Calculated values of minimum direct gap and electron affinity, films that contain nitrogen

For 9 films that contain nitrogen, the minimum direct gap and electron affinity were calculated with r2SCAN in the unnamed code. The results are given below.

\begin{tabular}{lrrrr}
\hline
crystal & crystal structure & film & minimum direct gap (eV) & electron affinity (eV) \\
\hline
Sc3GaN4(100) & I4/mmm & 9.0 Å & 1.28 & 2.65 \\
MgCN2(11-20) & P6\_3/mmc & 6.5 Å & 3.94 & 1.79 \\
La2SeNF(010) & C2/m & 8.1 Å & 2.19 & 1.84 \\
CdSiN2(010) & Pna2\_1 & 16.7 Å & 2.16 & 3.89 \\
Sc5AlN6(100) & C2/m & 13.2 Å & 0.50 & 2.94 \\
YSc2N3(001) & Immm & 19.5 Å & 0.45 & 3.48 \\
GaAgBrN(11-20) & R3m & 8.3 Å & 0.89 & 5.46 \\
Sc2GaN3(100) & Cmc2\_1 & 10.7 Å & 1.39 & 1.70 \\
H4NF(10-10) & P6\_3mc & 3.8 Å & 6.57 & 0.51 \\
\hline
\end{tabular}

Crystals with a larger minimum direct gap tend to have a smaller electron affinity, though not without exception. Compare La2SeNF(010) and Sc2GaN3(100): the minimum direct gap is 2.19 eV for La2SeNF(010) and 1.39 eV for Sc2GaN3(100), so La2SeNF(010) has the larger minimum direct gap. Its electron affinity is nevertheless larger, at 1.84 eV against 1.70 eV. The comparison of CdSiN2(010) with Sc3GaN4(100) gives another exception. Although CdSiN2(010) has a larger minimum direct gap (2.16 eV versus 1.28 eV), its electron affinity is larger: 3.89 eV against 2.65 eV for Sc3GaN4(100). A close match in minimum direct gap (2.19 eV for La2SeNF(010), 2.16 eV for CdSiN2(010)) does not carry over to electron affinity, which is 1.84 eV for La2SeNF(010) and 3.89 eV for CdSiN2(010). The largest and smallest values of minimum direct gap are found for H4NF(10-10) (6.57 eV) and YSc2N3(001) (0.45 eV) respectively.